**Calculated mean nearest-neighbour distance and formation energy for crystals of space group Immm**

For 11 crystals of space group Immm, the mean nearest-neighbour distance and formation energy were calculated with PBEsol in GPAW 26.7.0, and the results are collected below.

| crystal | mean nearest-neighbour distance (Å) | formation energy (eV/atom) |
|---|---|---|
| Ti3SiO8 | 1.859 | -2.96 |
| Ti3V2N5 | 2.070 | -1.59 |
| Hf4TiSi5 | 2.610 | -0.56 |
| Co2NiSi6 | 2.303 | -0.56 |
| CdPb2S3 | 2.771 | -0.54 |
| NiIr2Si6 | 2.375 | -0.53 |
| CoW2B2 | 2.091 | -0.53 |
| SnPb2TeS2 | 2.939 | -0.42 |
| TiGe2 | 2.729 | -0.37 |
| GaIn3Te3Se | 2.910 | -0.30 |
| InAgAu2Sn2 | 2.847 | -0.13 |

At -0.13 eV/atom, the formation energy of InAgAu2Sn2 is the highest in the table. At the other end stands Ti3SiO8, whose formation energy of -2.96 eV/atom is the lowest. Crystals with a higher formation energy tend to have a larger mean nearest-neighbour distance as well. One exception is CoW2B2, which has a higher formation energy than Hf4TiSi5 (-0.53 eV/atom against -0.56 eV/atom) but a smaller mean nearest-neighbour distance (2.091 Å against 2.610 Å). If we separate the 4 crystals that contain titanium from the rest, their mean formation energy is -1.37 eV/atom, compared with -0.43 eV/atom for the rest.